### Crystals of space group P3m1 that contain platinum: net spin moments per atom

For 7 crystals of space group P3m1 that contain platinum, the net spin moments per atom were calculated with PBEsol using FLEUR MaX-R8.1, and the results are collected below. Unlike the other columns, the mean atomic mass is not computed but simply read off from the formula.

| crystal | net moment per atom (μB) | mean atomic mass (u) |
|---|---|---|
| Co3PdPt2 | 1.05 | 112.23 |
| Fe3PtTe3Se | 0.57 | 103.05 |
| MnFePd9Pt | 0.81 | 105.30 |
| Co2Cu2PtIr | 0.63 | 105.38 |
| MnFeNi9Pt | 0.98 | 69.51 |
| CoNiCu3Pt | 0.37 | 83.89 |
| CoCu3Pt2 | 0.32 | 106.62 |

The largest net spin moment per atom belongs to Co3PdPt2, and the smallest to CoCu3Pt2. Sorting the crystals by mean atomic mass does not bring any clear order into the net spin moment per atom. With a mean atomic mass of 105.30 u, MnFePd9Pt is very close to CoCu3Pt2 at 106.62 u. In net spin moment per atom, however, the two are well apart, at 0.81 μB and 0.32 μB.